For 7 crystals that contain strontium, we calculated the densities of states near the Fermi level with LDA, using FLEUR. The results are given below. Structural relaxation had been carried out with r2SCAN before the present calculations. The mean atomic mass is not a calculated result but follows directly from the chemical formula.

\begin{tabular}{lrr}
\hline
crystal & DOS within 0.2 eV of the Fermi level (states/eV per atom) & mean atomic mass (u) \\
\hline
SrHf5 (P2/m) & 1.27 & 163.3 \\
SrPdAs (P6\_3/mmc) & 0.73 & 89.7 \\
Sr2LaHfO6 (Fm-3m) & 0.69 & 58.9 \\
SrPd2BiAs (I4mm) & 0.43 & 116.9 \\
SrPd2SbAs (I4mm) & 0.40 & 99.4 \\
Sr2TiRuO6 (P4/mmm) & 0.36 & 42.0 \\
SrPtSn3 (I4mm) & 0.35 & 127.8 \\
\hline
\end{tabular}

The highest density of states near the Fermi level in the set belongs to SrHf5, at 1.27 states/eV per atom, while SrPtSn3 has the lowest density of states near the Fermi level, at 0.35 states/eV per atom. Ordering the crystals by density of states near the Fermi level does not produce a recognizable trend in the mean atomic mass.